## Films with (100) faces: calculated band gap and electron affinity

For 11 films with (100) faces, the band gap and electron affinity were calculated with HSE06, using VASP 6.6.1. The results are given in the following table. The atomic positions and cell shapes were taken from an earlier relaxation with LDA.

| crystal | crystal structure | film | band gap (eV) | electron affinity (eV) |
|---|---|---|---|---|
| IrSbS(100) | Pmn2_1 | 3.8 Å | 0.649 | 4.451 |
| CeO2(100) | I4_1/amd | 8.5 Å | 3.497 | 2.619 |
| In3SbAsP(100) | Imm2 | 6.5 Å | 0.581 | 4.432 |
| Bi2Se3(100) | Pnma | 11.6 Å | 1.498 | 4.083 |
| SiSn(100) | Pmma | 8.3 Å, H-capped | 1.720 | 3.163 |
| Hf3Ti2O10(100) | – | 9 Å, Ti at the surface | 3.121 | 3.589 |
| Pb5SeS4(100) | I4/mmm | 4.2 Å | 2.333 | 2.856 |
| Zr2Hf3O10(100) | – | 9 Å, Zr at the surface | 4.471 | 1.491 |
| Ga2S3(100) | Imm2 | 5.4 Å | 3.023 | 3.806 |
| HfO2(100) | – | 9 Å, Hf at the surface | 4.605 | 1.422 |
| TiO2(100) | C2/m | 17.3 Å | 4.400 | 4.094 |

In most cases, a larger electron affinity was accompanied by a smaller band gap. This did not hold for TiO2(100) and SiSn(100). The electron affinity of TiO2(100), 4.094 eV, exceeded that of SiSn(100), 3.163 eV, but the band gap of TiO2(100) was larger, at 4.400 eV against 1.720 eV. Among these crystals, HfO2(100) had the smallest electron affinity (1.422 eV) and IrSbS(100) the largest (4.451 eV). Averaged over the 3 crystals that contain hafnium, the electron affinity was 2.167 eV, compared with 3.688 eV for the remaining crystals.